The table below lists the maximum zone-centre phonon frequency without LO shift and volume per atom of 8 crystals that contain barium, all calculated with PET-OMat-S in UPET 0.3.1. It should be borne in mind that such calculations cannot tell us whether every one of these crystals can be made. Some exist only on paper.

| crystal | max. phonon at Γ, no LO shift (cm⁻¹) | volume per atom (Å³) |
|---|---|---|
| BaTiH2Se2 (Pmm2) | 1390.08 | 17.355 |
| BaHfCr2O7 (Imma) | 782.40 | 12.508 |
| BaScSiH (P-6m2) | 745.66 | 22.730 |
| Ba2NbFeO6 (Pmm2) | 662.24 | 14.024 |
| Ba2NbFeO6 (P4/mmm) | 658.87 | 13.985 |
| Ba2AgAuP2 (P-6m2) | 202.75 | 26.497 |
| BaFeSnTe4 (I-4) | 196.73 | 37.497 |
| BaMnBiSb (I4/mmm) | 189.46 | 31.979 |

The maximum zone-centre phonon frequency without LO shift and the volume per atom broadly move in opposite directions: the crystals with a higher maximum zone-centre phonon frequency without LO shift are, for the most part, those with a smaller volume per atom. Compare BaTiH2Se2 with Ba2NbFeO6 (P4/mmm): BaTiH2Se2 has the higher maximum zone-centre phonon frequency without LO shift, 1390.08 cm⁻¹ as against 658.87 cm⁻¹, and yet its volume per atom (17.355 Å³) is larger than that of Ba2NbFeO6 (P4/mmm) (13.985 Å³). Of all the crystals listed, BaTiH2Se2 has the highest maximum zone-centre phonon frequency without LO shift (1390.08 cm⁻¹) and BaMnBiSb the lowest (189.46 cm⁻¹).